# Maximum zone-centre phonon frequency without LO shift, density and minimum optical phonon frequency for a set of crystals that contain silicon

The table below lists the maximum zone-centre phonon frequency without LO shift, density and minimum optical phonon frequency of 7 crystals that contain silicon, calculated with r2SCAN in GPAW 26.7.0.

```
crystal      structure  max. phonon at Γ, no LO shift (cm⁻¹)  density (g/cm³)  min. optical phonon at Γ (cm⁻¹)
Zn2Si     antifluorite                                 239.0            5.307                              135
SiGe5            P-3m1                                 400.9            4.838                               43
SiGe3            P-6m2                                 408.9            4.615                               56
Si3Ge4Sn         P-43m                                 396.5            4.443                               79
SiGe             P-6m2                                 471.1            3.899                               77
SiGe              Pmm2                                 478.7            3.895                               77
SrSi2           P4_332                                 411.3            3.406                               71
```

Looking down the columns, the crystals with the higher density usually have the lower maximum zone-centre phonon frequency without LO shift. SiGe5 and Si3Ge4Sn go against this. The density of SiGe5 is higher (4.838 g/cm³ against 4.443 g/cm³), but its maximum zone-centre phonon frequency without LO shift is higher than that of Si3Ge4Sn (400.9 cm⁻¹ against 396.5 cm⁻¹). The density ranges from 3.406 g/cm³ for SrSi2 to 5.307 g/cm³ for Zn2Si.